# A comparison of mean nearest-neighbour distance, longitudinal speed of sound, Debye temperature and density in elemental crystals

The 12 elemental crystals considered here were each calculated with PBE+rVV10L, using VASP 6.6.1, and their mean nearest-neighbour distance, longitudinal speed of sound, Debye temperature and density are collected in the table.

| crystal | mean nearest-neighbour distance (Å) | longitudinal speed of sound (km/s) | elastic Debye temperature (K) | density (g/cm³) |
|---|---|---|---|---|
| Au (fcc) | 2.9233 | 3.1 | 138.9 | 18.52 |
| Te (P3_221) | 2.9154 | 3.0 | 180.6 | 6.33 |
| Ag (fcc) | 2.9074 | 3.7 | 224.1 | 10.31 |
| Pt (fcc) | 2.7959 | 4.0 | 226.6 | 20.96 |
| Ge (Pm-3m) | 2.7083 | 4.1 | 244.2 | 6.07 |
| As (Pm-3m) | 2.7209 | 4.7 | 307.3 | 6.18 |
| Cu (fcc) | 2.5562 | 4.9 | 358.8 | 8.93 |
| Ni (fcc) | 2.4766 | 6.1 | 493.5 | 9.07 |
| Rh (fcc) | 2.6979 | 6.3 | 498.0 | 12.31 |
| Co (fcc) | 2.4787 | 6.3 | 515.4 | 9.09 |
| Ru (fcc) | 2.6861 | 6.9 | 552.3 | 12.25 |
| Fe (fcc) | 2.4531 | 6.8 | 613.6 | 8.88 |

On the whole, a higher Debye temperature is accompanied by a higher longitudinal speed of sound. Te and Au go against this tendency. Te has the higher Debye temperature of the two (180.6 K against 138.9 K). Yet its longitudinal speed of sound is lower: 3.0 km/s against 3.1 km/s.